Crystals of space group R3, calculated mean nearest-neighbour distance and formation energy

The table lists the mean nearest-neighbour distance and formation energy of 8 crystals of space group R3, as calculated with SevenNet-0 in SevenNet. The mean atomic mass column is obtained from the formula alone, not from the calculations.

```
crystal     mean nearest-neighbour distance (Å)  mean atomic mass (u)  formation energy (eV/atom)
Cd2Ge2I3N3                               2.3475                 79.28                        0.13
CoNi3Si4                                 2.3336                 43.42                       -0.51
LaY2ScO6                                 2.2097                 45.77                       -3.50
LaScIn2O6                                2.1489                 50.95                       -2.54
CdCuSn2O6                                2.0875                 50.94                       -1.27
LaAlO3                                   2.0311                 42.78                       -3.01
Ti3InO6                                  1.9970                 35.44                       -2.56
ScAlGaInO6                               1.9842                 35.25                       -2.46
```

In general, the mean atomic mass is higher where the mean nearest-neighbour distance is larger. This does not hold for every pair. CoNi3Si4 has a larger mean nearest-neighbour distance than LaScIn2O6 (2.3336 Å against 2.1489 Å), but a lower mean atomic mass (43.42 u against 50.95 u). Of all crystals in the table, ScAlGaInO6 has the smallest mean nearest-neighbour distance (1.9842 Å) and Cd2Ge2I3N3 the largest (2.3475 Å). Calculations of this kind do not show whether all of these crystals can be made. Some of them exist only on paper.